### Computed density and volume per atom of crystals that contain indium

For 11 crystals that contain indium, the density and volume per atom given below were computed with SIESTA at the LDA level. Values of the mean atomic mass follow from the formula of each crystal and are not calculation results.

```
crystal	mean atomic mass (u)	density (g/cm³)	volume per atom (Å³)
In2Se3 (R-3m)	93	6.35	24.383
Ca2In2O5 (Pmm2)	43	4.79	15.020
Al2GaIn4As7 (R3m)	79	5.14	25.536
Al3GaIn2P6 (Cm)	47	3.62	21.614
GaIn2Te4 (P3m1)	116	5.92	32.470
In4As3P (P-43m)	89	5.47	27.151
AlIn (P4/mmm)	71	5.70	20.648
GaInAsP (Pmc2_1)	73	5.11	23.583
In3CuP2Te2 (P-4m2)	91	5.58	26.968
KInSeO (Pmm2)	62	4.19	24.663
Ga2InSbAs2 (P3m1)	88	5.57	26.106
```

With some exceptions, the crystals with a larger volume per atom also show a higher mean atomic mass. One departure from the trend concerns Ga2InSbAs2 and In2Se3: the volume per atom of Ga2InSbAs2 is larger (26.106 Å³ versus 24.383 Å³), yet its mean atomic mass (88 u) is lower than that of In2Se3 (93 u).